Computed maximum gap near the Fermi level, change in volume per atom and distance to the site's neighbours of selenium-doped crystals that contain phosphorus

The table lists the maximum gap near the Fermi level, change in volume per atom and distance to the site's neighbours of 9 selenium-doped crystals that contain phosphorus. All values were calculated with r2SCAN in VASP 6.6.1.

| crystal | crystal structure | defect | max. gap near the Fermi level (eV) | change in volume (%) | mean distance to neighbours (Å) |
|---|---|---|---|---|---|
| Ga3In4AsP6 | Cm | Se-doped, cell of 28 atoms | 1.043 | 2.0 | 2.6535 |
| Al5As3P2 | R3m | Se-doped, cell of 30 atoms | 1.606 | -0.3 | 2.5305 |
| LiMgP | half-Heusler | Se-doped, cell of 48 atoms | 1.772 | 0.5 | 2.7283 |
| AlP | wurtzite | Se-doped, cell of 36 atoms | 2.316 | 0.5 | 2.5197 |
| CaCd2P2 | P-3m1 | Se-doped, cell of 30 atoms | 1.222 | 1.5 | 2.9633 |
| Al2In2AsP3 | Pm | Se-doped, cell of 32 atoms | 1.445 | 0.4 | 2.6250 |
| In4AsP3 | P-43m | Se-doped, cell of 32 atoms | 0.701 | 1.2 | 2.7322 |
| Al4AsP3 | Pm | Se-doped, cell of 32 atoms | 2.016 | 0.8 | 2.5433 |
| Al4As3P | R3m | Se-doped, cell of 32 atoms | 1.350 | 0.5 | 2.5509 |

Among these crystals, the maximum gap near the Fermi level of Se-doped AlP is largest, at 2.316 eV. The maximum gap near the Fermi level of Se-doped In4AsP3 is smallest, at 0.701 eV. Sorting by maximum gap near the Fermi level roughly reverses the order by distance to the site's neighbours. Crystals with a larger maximum gap near the Fermi level mostly have a smaller distance to the site's neighbours. The trend does not hold for Se-doped LiMgP and Se-doped Al4As3P. Maximum gap near the Fermi level: 1.772 eV for Se-doped LiMgP, 1.350 eV for Se-doped Al4As3P. Distance to the site's neighbours: 2.7283 Å for Se-doped LiMgP, 2.5509 Å for Se-doped Al4As3P. So Se-doped LiMgP has the larger maximum gap near the Fermi level, but its distance to the site's neighbours is larger.